**Change in volume per atom, distance to the site's neighbours and substitution energy for gallium-doped crystals**

The table lists the change in volume per atom, distance to the site's neighbours and substitution energy of 10 gallium-doped crystals, calculated with PBEsol in the unnamed code.

```
crystal	crystal structure	defect	change in volume (%)	mean distance to neighbours (Å)	substitution energy (eV)
MnB2	P6/mmm	Ga-doped, cell of 24 atoms	5.98	1.9626	3.36
CdSnSb2	R3m	Ga-doped, cell of 28 atoms	-1.60	2.7120	-0.16
BN	wurtzite	Ga-doped, cell of 72 atoms	2.30	1.7934	4.62
MgSe	wurtzite	Ga-doped, cell of 48 atoms	0.29	2.5833	2.39
AuSn2	Pbca	Ga-doped, cell of 24 atoms	-1.33	2.7019	0.18
Ni3IrSi4	Pm	Ga-doped, cell of 32 atoms	0.54	2.5047	0.45
AlPd	P2_13	Ga-doped, cell of 32 atoms	0.10	2.6095	0.47
Mo5Si3	I4/mcm	Ga-doped, cell of 32 atoms	0.52	2.5889	0.83
ZrTiSi2	Pmn2_1	Ga-doped, cell of 32 atoms	0.56	2.6670	0.62
Zn5Se2S3	I-4m2	Ga-doped, cell of 50 atoms	0.99	2.4327	1.48
```

The substitution energy is highest for Ga-doped BN and lowest for Ga-doped CdSnSb2, with values of 4.62 eV and -0.16 eV. The substitution energy mostly runs against the distance to the site's neighbours. A crystal whose distance to the site's neighbours is larger usually has a lower substitution energy. Ga-doped Mo5Si3 goes against this tendency. Its distance to the site's neighbours is larger than that of Ga-doped Ni3IrSi4 (2.5889 Å against 2.5047 Å), yet its substitution energy is higher (0.83 eV against 0.45 eV). The distance to the site's neighbours hardly separates Ga-doped MgSe (2.5833 Å) from Ga-doped AlPd (2.6095 Å). The substitution energy does, at 2.39 eV against 0.47 eV.

Defect energies are given for neutral defects, with atoms exchanged with the pure elements.